## Crystals of three elements and their calculated bulk modulus and maximum zone-centre phonon frequency without LO shift

The table below lists 13 crystals of three elements with their bulk modulus and maximum zone-centre phonon frequency without LO shift. All of these values come from SevenNet-l3i5 calculations run in SevenNet.

```
crystal	structure	bulk modulus (GPa)	max. phonon at Γ, no LO shift (cm⁻¹)
GaSbTe3	Cc	12.6	189.5
Ta6AgAu	Pm-3	191.4	191.9
ZnHgS2	Cm	56.3	291.4
MnReGe2	P2_1	145.8	300.7
Sc3InN	Pm-3m	91.5	341.5
NbMoN	P3m1	217.9	435.9
Zn5CuO6	P3m1	126.4	510.6
Zr2VN3	Immm	256.2	522.5
In8PN7	Cm	112.5	531.8
Ca3ZnO4	P4/mmm	109.2	561.8
Ta5WN6	P-31m	340.2	657.8
Mg4Ta2O9	P321	91.8	797.6
GaNO4	P3_221	75.8	1075.1
```

Of all the crystals here, GaNO4 has the highest maximum zone-centre phonon frequency without LO shift, at 1075.1 cm⁻¹, and GaSbTe3 has the lowest, at 189.5 cm⁻¹. The bulk modulus and the maximum zone-centre phonon frequency without LO shift seem unrelated for these crystals, at least in any way the table makes clear. Sc3InN and Mg4Ta2O9 have nearly the same bulk modulus, 91.5 GPa and 91.8 GPa, but their maximum zone-centre phonon frequency without LO shift differs clearly: 341.5 cm⁻¹ against 797.6 cm⁻¹. If we split the table, the 4 crystals that contain oxygen average 736.3 cm⁻¹ in maximum zone-centre phonon frequency without LO shift, and the others average 384.8 cm⁻¹.